Surface energy, ionisation energy and minimum direct gap of films that contain indium

Entries: 13 films that contain indium. For each, surface energy, ionisation energy and minimum direct gap as calculated with r2SCAN (unnamed code).

| crystal | crystal structure | film | surface energy (J/m²) | ionisation energy (eV) | minimum direct gap (eV) |
|---|---|---|---|---|---|
| In2O3(0001) | R-3c | 9.8 Å | 1.4 | 6.6 | 2.0 |
| MgGaInO4(11-20) | R3m | 6.7 Å | 1.3 | 6.3 | 2.4 |
| GaInP2(11-20) | P3m1 | 10.0 Å | 0.6 | 5.5 | 1.9 |
| Al3InN4(11-20) | P3m1 | 8.0 Å | 1.9 | 5.4 | 1.7 |
| Li2ScInO4(100) | I-4m2 | 6.4 Å | 1.0 | 5.4 | 3.5 |
| Al3In3Sb2AsP3(10-10) | P31m | 6.3 Å | 0.5 | 5.4 | 1.2 |
| InCdSbS(11-20) | R3m | 8.8 Å | 0.3 | 5.3 | 1.5 |
| In2AsP(110) | I-42d | 17.2 Å | 0.7 | 5.2 | 1.0 |
| In5Sb2P3(11-20) | R3m | 8.7 Å | 0.5 | 5.1 | 1.3 |
| Ga3InSb2As2(11-20) | P3m1 | 8.6 Å | 0.4 | 5.1 | 1.3 |
| InCl(001) | Cmcm | 15.8 Å | 0.1 | 5.1 | 1.9 |
| Al2Ga3InSb6(010) | Cm | 19.7 Å | 0.6 | 4.8 | 0.8 |
| InBPN(11-20) | P3m1 | 10.1 Å | 0.7 | 4.7 | 0.6 |

In2O3(0001) has the highest ionisation energy in the table, 6.6 eV. InBPN(11-20) has the lowest, 4.7 eV. In most rows a larger minimum direct gap goes with a higher ionisation energy. Exception: InCl(001) has the larger minimum direct gap (1.9 eV vs 1.2 eV for Al3In3Sb2AsP3(10-10)), but its ionisation energy is lower (5.1 eV vs 5.4 eV).